Outward shift of the neighbours, defect formation energy and maximum shift of a host atom of point defects in crystals that contain titanium

The table below lists the outward shift of the neighbours, defect formation energy and maximum shift of a host atom of 17 point defects in crystals that contain titanium, all calculated with MACE-MPA-0 in MACE 0.3.16.

| crystal | crystal structure | defect | mean outward shift of neighbours (Å) | defect formation energy (eV) | max. shift of a host atom (Å) |
|---|---|---|---|---|---|
| ZrTiN2 | P4/mmm | N vacancy (next to 2 Ti and 4 Zr), cell of 31 atoms | 0.04 | 2.859 | 0.1 |
| TiMo3N4 | P-6m2 | N vacancy (next to 6 Mo), +1.5% biaxial strain in the (0001) plane, cell of 31 atoms | -0.09 | 1.417 | 0.1 |
| BaSr2Ti3O9 | P-3m1 | Ti vacancy (site 1 of 2), cell of 29 atoms | 0.12 | 13.590 | 0.1 |
| SrTiO3 | I4/mcm | O vacancy (4-fold site), cell of 39 atoms | 0.09 | 4.784 | 0.2 |
| Ti2Al5 | R-3m | Al-on-Ti antisite, cell of 28 atoms | -0.01 | -0.550 | 0.1 |
| Ti2IrMoSi4 | Pm | Ir-on-Mo antisite, cell of 32 atoms | -0.05 | -0.137 | 0.2 |
| Ti3V2Si3 | P6_3/mcm | V vacancy, cell of 31 atoms | -0.03 | 2.645 | 0.0 |
| TiSiC2 | P3m1 | C-on-Si antisite, cell of 36 atoms | -0.25 | 4.299 | 0.4 |
| Ti5TlSe8 | C2/m | Ti vacancy (site 3 of 3), cell of 27 atoms | -0.03 | 2.136 | 0.6 |
| Ba2TiPbO6 | P4mm | Pb-on-Ba antisite, cell of 40 atoms | 0.01 | 3.743 | 0.1 |
| ZrTi3N4 | Pm-3m | N vacancy (next to 6 Ti), cell of 31 atoms | 0.15 | 2.158 | 0.1 |
| ZrTi2N3 | P-3m1 | Ti-on-Zr antisite, cell of 24 atoms | -0.06 | 0.024 | 0.1 |
| HfTiCN | I-4m2 | C vacancy (next to 4 Hf and 2 Ti), cell of 31 atoms | 0.07 | 2.007 | 0.2 |
| HfTiSn2S8 | C2/m | S vacancy (next to 2 Sn and 1 Ti), cell of 23 atoms | 0.22 | 0.936 | 0.4 |
| Hf3Ti3C2N4 | Cm | Ti vacancy (next to 2 C and 4 N), cell of 35 atoms | 0.10 | 4.154 | 0.2 |
| TiSi4C5 | R3m | C vacancy (site 3 of 5), cell of 39 atoms | -0.02 | 1.780 | 0.2 |
| Ti3Co3Si2Ge | P-62m | Si vacancy, cell of 26 atoms | -0.10 | 3.602 | 0.2 |

For these crystals, outward shift of the neighbours and defect formation energy do not follow each other in any clear way. On average, the outward shift of the neighbours is 0.13 Å for the 3 crystals that contain hafnium, and -0.02 Å for the others.

Every defect is neutral. The energies count atoms as exchanged with the pure elements.